The table holds calculated longitudinal speed of sound and lattice parameter a of 6 crystals of space group Fm-3m. Method: PET-MAD-S 1.6+D3(BJ). Program: UPET.

| crystal | longitudinal speed of sound (km/s) | a (Å) |
|---|---|---|
| Cs7KF8 | 3.06 | 11.817 |
| Ba6BiAsN2 | 3.71 | 10.832 |
| Cs2SnF6 | 3.16 | 9.084 |
| Ba2TiPbO6 | 6.06 | 8.261 |
| SrV2O6 | 9.20 | 7.450 |
| V2CdO6 | 8.35 | 7.386 |

SrV2O6 has the highest longitudinal speed of sound in the table, 9.20 km/s. The lowest longitudinal speed of sound belongs to Cs7KF8, with 3.06 km/s. A larger lattice parameter a mostly goes with a lower longitudinal speed of sound. Compare Ba6BiAsN2 and Cs2SnF6. For Ba6BiAsN2, the lattice parameter a is 10.832 Å, for Cs2SnF6 it is 9.084 Å. So the lattice parameter a of Ba6BiAsN2 is larger. But the longitudinal speed of sound of Ba6BiAsN2, 3.71 km/s, is higher than that of Cs2SnF6, 3.16 km/s. For the 3 crystals that contain oxygen, the longitudinal speed of sound averages 7.87 km/s. For the remaining crystals it averages 3.31 km/s.